Density of states near the Fermi level and layer spacing in sheets that contain platinum

I calculated the density of states near the Fermi level and layer spacing of 10 sheets that contain platinum with rev-vdW-DF2, using VASP, and the table lists the results.

| crystal | form | DOS within 0.2 eV of the Fermi level (states/eV per atom) | layer spacing (Å) |
|---|---|---|---|
| PdPtTeS | 2 layers | 0.554 | 6.264 |
| PtTe | turned 180°, Te over Te | 0.466 | 7.212 |
| PtTeSe | 4 layers | 0.321 | 5.094 |
| Pt3Te2Se4 | 2 layers | 0.305 | 15.138 |
| TaPtTe5 | 2 layers | 0.274 | 6.701 |
| HfPtTeSe3 | 2 layers | 0.272 | 6.173 |
| ZrPtTe2S2 | 2 layers | 0.268 | 6.251 |
| TiPtTeSe3 | 2 layers | 0.250 | 6.094 |
| PtSe2 | 4 layers | 0.233 | 5.075 |
| PtSeS | 5 layers | 0.158 | 4.944 |

On the whole, the density of states near the Fermi level is higher where the layer spacing is larger. The density of states near the Fermi level of Pt3Te2Se4 is lower than that of PdPtTeS (0.305 states/eV per atom against 0.554 states/eV per atom), even though Pt3Te2Se4 has the larger layer spacing (15.138 Å against 6.264 Å). Compare PdPtTeS and ZrPtTe2S2: similar layer spacing, 6.264 Å and 6.251 Å, but distinctly different density of states near the Fermi level, 0.554 states/eV per atom and 0.268 states/eV per atom.